### Crystals that contain platinum: longitudinal speed of sound, Poisson's ratio and shear modulus

Calculated with PET-OMat-S in UPET: longitudinal speed of sound, Poisson's ratio and shear modulus for 16 crystals that contain platinum. Calculations like these say nothing on whether all the crystals can be made. Some of them exist only on paper.

| crystal | structure | longitudinal speed of sound (km/s) | Poisson's ratio | shear modulus (GPa) |
|---|---|---|---|---|
| Hf3PtSi4 | Pm | 4.418 | 0.3365 | 49.56 |
| PdPtSi | half-Heusler | 4.345 | 0.4044 | 35.25 |
| Fe5Ni3Pt2 | P2/m | 5.022 | 0.2898 | 84.42 |
| NiPtRh2Pb8 | P422 | 2.767 | 0.3672 | 20.32 |
| MnFeNi2Pt4 | I4/mmm | 4.191 | 0.2417 | 90.90 |
| TaGaPt | half-Heusler | 4.322 | 0.3350 | 61.62 |
| YNiPt4 | Cmmm | 4.239 | 0.3301 | 67.49 |
| VNi2PtSi4 | Pm | 5.575 | 0.3664 | 46.43 |
| Nb3AlPtMo3 | Pmm2 | 5.466 | 0.3237 | 76.93 |
| Ti3Co2PtSi2Ge | Amm2 | 6.029 | 0.2936 | 82.15 |
| Fe2NiPtB4 | Pm | 6.243 | 0.3214 | 100.14 |
| Pt6Si2Ge | P-6 | 3.938 | 0.4048 | 38.39 |
| CoNi2PtSi2Ge2 | Pm | 5.260 | 0.3189 | 64.23 |
| MnCr2Ni2Pt3 | Cmmm | 4.586 | 0.2436 | 94.61 |
| HfCoPtSi2 | Cmme | 5.102 | 0.3113 | 79.14 |
| FeNi2Pt3 | P2/m | 4.314 | 0.2456 | 99.60 |

On the whole, shear modulus runs against Poisson's ratio: the higher the Poisson's ratio, the lower the shear modulus, with exceptions. Compare Fe2NiPtB4 and Fe5Ni3Pt2. Fe2NiPtB4 has a higher Poisson's ratio (0.3214 vs 0.2898), but its shear modulus is higher: 100.14 GPa vs 84.42 GPa. For Fe2NiPtB4 and CoNi2PtSi2Ge2, Poisson's ratio nearly matches (0.3214 vs 0.3189), but shear modulus does not (100.14 GPa vs 64.23 GPa). Poisson's ratio is highest for Pt6Si2Ge (0.4048) and lowest for MnFeNi2Pt4 (0.2417).